## Crystals of space group Ccce: lattice parameter c, mean nearest-neighbour distance and lattice parameter b

So what we're looking at is lattice parameter c, mean nearest-neighbour distance and lattice parameter b for 9 crystals of space group Ccce, all calculated with r2SCAN in VASP.

| crystal | c (Å) | mean nearest-neighbour distance (Å) | b (Å) |
|---|---|---|---|
| PdSn4 | 6.438 | 2.80 | 11.572 |
| AuSn4 | 6.479 | 2.89 | 11.889 |
| AuSi4 | 5.637 | 2.45 | 10.296 |
| Ag4Au | 5.425 | 2.73 | 12.948 |
| NiSn4 | 6.275 | 2.71 | 11.531 |
| AuGe4 | 5.889 | 2.62 | 10.757 |
| PtSb4 | 6.497 | 2.79 | 12.366 |
| AuSb4 | 6.672 | 2.78 | 12.911 |
| PtSi4 | 5.562 | 2.44 | 9.906 |

So mean nearest-neighbour distance and lattice parameter b tend to rise together, and a larger mean nearest-neighbour distance generally means a larger lattice parameter b. Not every crystal fits, though. PdSn4 has a mean nearest-neighbour distance of 2.80 Å against 2.73 Å for Ag4Au, but its lattice parameter b, at 11.572 Å, is smaller than the 12.948 Å of Ag4Au. The mean nearest-neighbour distance spans from 2.44 Å for PtSi4 up to 2.89 Å for AuSn4. Take AuSi4 2.45 Å, AuGe4 2.62 Å, AuSn4 2.89 Å. Only one element changes, down the group, and the mean nearest-neighbour distance climbs step by step.